Calculated ionisation energy, band gap and electron affinity of films that contain gallium

This table collects calculated ionisation energy, band gap and electron affinity for 8 films that contain gallium. All values come from PBEsol calculations carried out in VASP.

| crystal | crystal structure | film | ionisation energy (eV) | band gap (eV) | electron affinity (eV) |
|---|---|---|---|---|---|
| Ga2AsP(11-20) | R3m | 9.8 Å | 5.097 | 0.744 | 4.4 |
| ZnGa2S4(101) | – | 9 Å, S at the surface | 6.280 | 2.085 | 4.2 |
| GaIn2As3(100) | I-4m2 | 4.2 Å | 5.063 | 1.115 | 3.9 |
| AlGa4Sb5(100) | Imm2 | 4.3 Å | 4.887 | 1.001 | 3.9 |
| AlGa4N5(10-10) | – | 14 Å, Al at the surface | 5.500 | 1.744 | 3.8 |
| Ga3In2SbAs4(010) | Cm | 4.2 Å | 5.097 | 1.392 | 3.7 |
| AlGaIn3As5(11-20) | R3m | 4.2 Å | 5.262 | 1.574 | 3.7 |
| GaInAs2(010) | Cm | 4.1 Å | 5.160 | 1.512 | 3.6 |

At one end of the range stands ZnGa2S4(101), with a band gap of 2.085 eV. At the other stands Ga2AsP(11-20), with 0.744 eV. Crystals with a higher ionisation energy tend to have a larger band gap as well, although the relation is not strict. One exception is Ga2AsP(11-20): its ionisation energy of 5.097 eV is higher than the 5.063 eV of GaIn2As3(100), but its band gap, 0.744 eV, is smaller than that of GaIn2As3(100), 1.115 eV.